## Table of Fermi velocity and volume per atom for crystals of the CsCl type

The following table holds calculated Fermi velocity and volume per atom for 6 crystals of the CsCl type. The calculations used PBE+D3 and were run in VASP 6.6.1.

| crystal | mean Fermi velocity (×10⁵ m/s) | volume per atom (Å³) |
|---|---|---|
| LaHg | 3.38 | 28.72 |
| LaMg | 3.73 | 29.71 |
| LaZn | 4.29 | 25.46 |
| LaAg | 4.45 | 27.33 |
| LiPb | 13.92 | 21.66 |
| ZnAu | 15.24 | 15.86 |

The volume per atom and the Fermi velocity mostly move in opposite directions: crystals with a larger volume per atom usually show a lower Fermi velocity. LaMg and LaHg depart from this pattern. The volume per atom is larger for LaMg (29.71 Å³) than for LaHg (28.72 Å³), yet the Fermi velocity of LaMg, at 3.73 ×10⁵ m/s, is higher than the 3.38 ×10⁵ m/s found for LaHg. With 29.71 Å³, LaMg has the largest volume per atom of all, while the volume per atom of ZnAu, 15.86 Å³, is the smallest in the table.